Here we collect 10 nitrogen interstitials in crystals that contain molybdenum and list their defect formation energy and maximum shift of a host atom. All values were calculated with MACE-MPA-0, using MACE 0.3.16.

| crystal | crystal structure | defect | defect formation energy (eV) | max. shift of a host atom (Å) |
|---|---|---|---|---|
| MoN | P6_3/mmc | N interstitial, cell of 33 atoms | 4.529 | 0.728 |
| CrMo2N3 | P-6m2 | N interstitial, cell of 25 atoms | 4.340 | 0.292 |
| CrMo3N4 | P-3m1 | N interstitial, cell of 33 atoms | 2.718 | 0.423 |
| W3MoB8 | P3m1 | N interstitial, cell of 49 atoms | 2.100 | 0.321 |
| WMo | Cmme | N interstitial, −1.6% biaxial strain in the (001) plane, cell of 37 atoms | 1.457 | 0.358 |
| IrMo | WC type | N interstitial, cell of 37 atoms | 1.130 | 0.102 |
| Ru6WMo | P-6m2 | N interstitial, cell of 25 atoms | 0.768 | 0.113 |
| Mo | bcc | N interstitial, cell of 33 atoms | 0.658 | 0.314 |
| TiAl6Mo | C2/m | N interstitial, cell of 25 atoms | −0.944 | 0.104 |
| Mo2AlC | P6_3/mmc | N interstitial, cell of 33 atoms | −1.364 | 0.155 |

Of all the crystals listed, the N interstitial in MoN has the highest defect formation energy (4.529 eV) and the N interstitial in Mo2AlC the lowest (−1.364 eV). As a rule, the crystals with a higher defect formation energy also have a larger maximum shift of a host atom, though the rule is not strict. The N interstitial in CrMo2N3 and the N interstitial in WMo run against this: the N interstitial in CrMo2N3 has the higher defect formation energy (4.340 eV against 1.457 eV), yet its maximum shift of a host atom is smaller (0.292 Å against 0.358 Å). The same thing happens for the N interstitial in IrMo and the N interstitial in Mo2AlC. Although the N interstitial in IrMo has the higher defect formation energy of the two (1.130 eV compared with −1.364 eV), its maximum shift of a host atom (0.102 Å) is smaller than that of the N interstitial in Mo2AlC (0.155 Å). If we split the table, the 3 crystals that contain nitrogen average 3.862 eV in defect formation energy, and the rest average 0.544 eV. The defects are neutral, and their energies are for atoms exchanged with the pure elements.